Listed below are the minimum direct gap and ionisation energy of 9 films with (10-10) faces, each computed at the r2SCAN level with VASP 6.6.1. The geometries used here were taken from earlier relaxations with LDA.

| crystal | crystal structure | film | minimum direct gap (eV) | ionisation energy (eV) |
|---|---|---|---|---|
| InN(10-10) | wurtzite | 12.2 Å | 0.352 | 5.13 |
| Ga3SbAs2(10-10) | – | 10 Å, Sb at the surface | 0.727 | 4.26 |
| GeSn(10-10) | wurtzite | 11.1 Å, H-capped | 0.893 | 4.48 |
| Al5InSb6(10-10) | P31m | 6.5 Å | 1.151 | 5.28 |
| Cd3TeSe2(10-10) | – | 11 Å, Te at the surface | 1.182 | 5.21 |
| GaAs(10-10) | – | 10 Å, As at the surface | 1.462 | 5.12 |
| ZnS(10-10) | P6_3mc | 10.8 Å | 1.591 | 5.30 |
| CdSe(10-10) | – | 11 Å, Se at the surface | 1.629 | 5.85 |
| GeS2(10-10) | P3_221 | 11.5 Å | 2.334 | 6.43 |

- On the whole, the minimum direct gap and the ionisation energy rose together: crystals whose minimum direct gap was larger mostly also had a higher ionisation energy.
- For GeSn(10-10) and InN(10-10), the relation was reversed: GeSn(10-10) had the larger minimum direct gap (0.893 eV, compared with 0.352 eV), yet its ionisation energy (4.48 eV) was lower than that of InN(10-10) (5.13 eV).
- A further exception was found for GaAs(10-10) and Al5InSb6(10-10). Although the minimum direct gap of GaAs(10-10) was larger (1.462 eV vs. 1.151 eV), its ionisation energy of 5.12 eV was lower than the 5.28 eV of Al5InSb6(10-10).
- The highest ionisation energy in the set belonged to GeS2(10-10), at 6.43 eV, while Ga3SbAs2(10-10) had the lowest ionisation energy, at 4.26 eV.